Calculated volume per atom and formation energy for 7 crystals that contain nitrogen (PET-OMAD-S, UPET 0.3.1). Mean atomic mass comes straight from the formula, not from the calculations.

<table>
<tr><th>crystal</th><th>volume per atom (Å³)</th><th>mean atomic mass (u)</th><th>formation energy (eV/atom)</th></tr>
<tr><td>TiNbN2 (I4_1/amd)</td><td>9.9</td><td>42.20</td><td>−1.57</td></tr>
<tr><td>HfTi3C2N2 (Pmm2)</td><td>10.2</td><td>46.77</td><td>−1.49</td></tr>
<tr><td>Sc2GaN3 (C2/m)</td><td>10.6</td><td>33.61</td><td>−1.43</td></tr>
<tr><td>Sc4In3N7 (R3m)</td><td>11.7</td><td>44.45</td><td>−1.11</td></tr>
<tr><td>Al4As3N (I-42m)</td><td>18.9</td><td>43.34</td><td>−0.56</td></tr>
<tr><td>NbCuN2 (R-3m)</td><td>12.2</td><td>46.12</td><td>−0.53</td></tr>
<tr><td>HgSnAsN (R3m)</td><td>21.2</td><td>102.06</td><td>0.43</td></tr>
</table>

Most crystals with a higher formation energy have a larger volume per atom too, but the trend is not strict. NbCuN2 goes against this: its formation energy is higher than that of Al4As3N (−0.53 eV/atom against −0.56 eV/atom), yet its volume per atom of 12.2 Å³ is smaller than the 18.9 Å³ of Al4As3N.